The defect formation energy, maximum shift of a host atom and outward shift of the neighbours shown for these 11 arsenic vacancies are calculated values, obtained with MACE-MPA-0 in MACE.

```
crystal	crystal structure	defect	defect formation energy (eV)	max. shift of a host atom (Å)	mean outward shift of neighbours (Å)
Al2GaAs2P	Imm2	As vacancy, cell of 29 atoms	3.239	0.422	-0.35
B3SbAsP	P3m1	As vacancy, cell of 23 atoms	3.041	0.953	0.81
Al3Sb2As	P-4m2	As vacancy, cell of 23 atoms	3.018	1.092	-0.07
TiWAs2	Imm2	As vacancy (next to 2 Ti and 4 W), +1% biaxial strain in the (010) plane, cell of 35 atoms	2.975	0.041	0.01
NaMnAs	P4/nmm	As vacancy, cell of 23 atoms	2.894	0.087	-0.05
AlGa5As6	P3m1	As vacancy (site 2 of 6), cell of 35 atoms	2.872	0.442	-0.37
Ga2In2AsP3	Pmm2	As vacancy, cell of 31 atoms	1.940	0.596	-0.34
GaAs	zinc blende	As vacancy, cell of 31 atoms	1.861	0.465	-0.46
Ga4BSb2As3	R3m	As vacancy (site 1 of 3), cell of 39 atoms	1.698	2.609	-0.66
Ga3In2Sb2As3	R3m	As vacancy (site 3 of 3), cell of 29 atoms	1.381	1.209	-0.52
InAs	zinc blende	As vacancy, cell of 31 atoms	1.286	0.522	-0.52
```

At the top stands the As vacancy in B3SbAsP, whose outward shift of the neighbours of 0.81 Å is the largest in the table. At the other end lies the As vacancy in Ga4BSb2As3, at −0.66 Å. A larger outward shift of the neighbours generally goes with a higher defect formation energy here, although individual crystals may not follow it.

The As vacancy in TiWAs2 and the As vacancy in Al2GaAs2P do not fit the pattern. The outward shift of the neighbours of the As vacancy in TiWAs2, 0.01 Å, is larger than that of the As vacancy in Al2GaAs2P, −0.35 Å, but its defect formation energy is lower: 2.975 eV versus 3.239 eV. Among the 6 crystals that contain gallium, the mean outward shift of the neighbours is −0.45 Å, compared with 0.04 Å among the others.

These are neutral defects. Their energies are calculated for atoms exchanged with the pure elements.